Computed values of band gaps for crystals of space group Cm

For this report I calculated the band gaps of 16 crystals of space group Cm with G0W0@PBE, using VASP, and the results are collected in the table. For the geometry of each crystal I used structures relaxed earlier with r2SCAN. The column with the mean atomic mass only depends on the formula, so it is not a calculated result.

```
crystal         mean atomic mass (u)  band gap (eV)
In4AsP3                         78.4            0.9
Sr2Mg3CdBi2Sb2                 102.2            1.1
Zn3CdO4                         46.6            1.1
Ga2In2AsP3                      67.1            1.3
Al4SbP3                         40.3            1.4
MgZrS3                          42.3            1.5
AlInAsP                         61.9            1.8
Al6SbAs3P2                      47.5            1.9
Al2InAsP2                       50.9            2.1
Li2AsPS6                        31.2            2.9
AlGaIn2O6                       42.2            3.3
BaZr2PbO6                       62.3            4.5
Hf2TiGeO8                       50.5            5.1
Mg2SiGeO6                       24.5            6.2
ScAl3O6                         22.2            7.0
KPH2SO3                         19.0            7.4
```

I found the largest band gap for KPH2SO3, at 7.4 eV, while the smallest belongs to In4AsP3, at 0.9 eV. In general I found that a higher mean atomic mass goes together with a smaller band gap, but not in every case. For BaZr2PbO6 and Al4SbP3, the relation is reversed. The mean atomic mass of BaZr2PbO6 is higher (62.3 u against 40.3 u), but its band gap is larger (4.5 eV against 1.4 eV).